Calculated volumes per atom of crystals that contain mercury

The following 7 crystals that contain mercury are shown with volumes per atom. The calculations used PBEsol and were run in VASP 6.6.1. Unlike the other values, the mean atomic mass follows directly from the formula.

```
crystal	mean atomic mass (u)	volume per atom (Å³)
HgSnPb2Te3Se (Pm)	149	30.928
CuHgSeS (P3m1)	94	22.349
MgHgHF3 (Cmcm)	47	13.241
InAgHg2Te4 (I-42m)	142	33.803
ZnCdHg10Te12 (P1)	155	29.594
NaHgSb (P6_3/mmc)	115	28.591
Hg2Pb2Te2SeS (Pmm2)	148	35.544
```

Hg2Pb2Te2SeS has the largest volume per atom in the table, 35.544 Å³. MgHgHF3 has the smallest volume per atom, 13.241 Å³. A larger volume per atom goes with a higher mean atomic mass in most cases here. One exception is InAgHg2Te4 against ZnCdHg10Te12. InAgHg2Te4 has the larger volume per atom (33.803 Å³ against 29.594 Å³), but its mean atomic mass is lower: 142 u against 155 u.